The table lists the mean nearest-neighbour distance, electronic permittivity and maximum zone-centre phonon frequency without LO shift of 8 crystals that contain silicon, all calculated with PBEsol in VASP.

| crystal | mean nearest-neighbour distance (Å) | electronic relative permittivity | max. phonon at Γ, no LO shift (cm⁻¹) |
|---|---|---|---|
| SiO2 (Ama2) | 1.6193 | 2.204 | 1193.17 |
| ZrSiO4 (I4_1/amd) | 1.7155 | 4.186 | 998.97 |
| ZrSiO4 (P4/nbm) | 1.7593 | 4.735 | 891.74 |
| SiO2 (Pbcn) | 1.7707 | 3.533 | 903.32 |
| BaSi6N8 (Imm2) | 1.7881 | 4.815 | 1107.54 |
| Si2GeSnO8 (Imm2) | 1.8069 | 3.958 | 881.58 |
| Si4PbC5 (I-4) | 1.9223 | 8.634 | 807.92 |
| Sr2SiO4 (I4/mmm) | 2.0237 | 3.851 | 610.84 |

The maximum zone-centre phonon frequency without LO shift spans from Sr2SiO4, at 610.84 cm⁻¹, to SiO2 (Ama2), at 1193.17 cm⁻¹. Crystals with a larger mean nearest-neighbour distance tend to have a lower maximum zone-centre phonon frequency without LO shift, though not in every case. Compare BaSi6N8 and ZrSiO4 (P4/nbm). The mean nearest-neighbour distance of BaSi6N8 is larger (1.7881 Å against 1.7593 Å), but its maximum zone-centre phonon frequency without LO shift is higher (1107.54 cm⁻¹ against 891.74 cm⁻¹).